The table below lists the maximum shift of a host atom and defect formation energy of 14 point defects in crystals that contain gallium, all calculated with PBEsol in VASP.

```
crystal     crystal structure                                                      defect  max. shift of a host atom (Å)  defect formation energy (eV)
GaIn5As5P                P3m1           As-on-In antisite (site 5 of 5), cell of 36 atoms                          0.035                          1.60
GaInN2                    R3m         N vacancy (next to 1 Ga and 3 In), cell of 27 atoms                          0.178                          1.43
Ga3AsP2                 I-4m2                  Ga vacancy (next to 4 P), cell of 29 atoms                          0.188                          4.20
GaIn3As2P2               Pmm2  In-on-P antisite (next to 2 Ga and 2 In), cell of 32 atoms                          0.246                          1.93
GaBSb2                    R3m                          Ga-on-B antisite, cell of 28 atoms                          0.280                         -1.57
AlGaInN3                 P3m1         N vacancy (next to 3 Ga and 1 In), cell of 23 atoms                          0.289                          2.81
Al4GaInN6                  Cm                  Al vacancy (site 2 of 4), cell of 35 atoms                          0.297                          9.31
AlGa6InN8               P-42m         N vacancy (next to 3 Ga and 1 In), cell of 31 atoms                          0.380                          2.95
Ga2SbAs                 P-4m2                                Ga vacancy, cell of 31 atoms                          0.487                          2.17
GaIn3Sb4                  R3m                  In vacancy (site 1 of 3), cell of 31 atoms                          0.531                          2.06
KGa3                    I-4m2                  Ga vacancy (4-fold site), cell of 23 atoms                          0.561                          1.11
AlGaPN                   Pmm2                            N interstitial, cell of 33 atoms                          0.773                          0.60
Ga4SnSe7                   Pc           Sn-on-Se antisite (site 6 of 7), cell of 24 atoms                          0.800                          1.94
GaInP2                    R3m                                Ga vacancy, cell of 27 atoms                          2.206                          3.08
```

Looking down the column, the Ga vacancy in GaInP2 has the largest maximum shift of a host atom in the table (2.206 Å), while the As-on-In antisite in GaIn5As5P has the smallest (0.035 Å). In this set of crystals, the maximum shift of a host atom does not tell us much about the defect formation energy. The two show no clear connection.

Here every defect is neutral, and the energies assume that atoms are exchanged with the pure elements.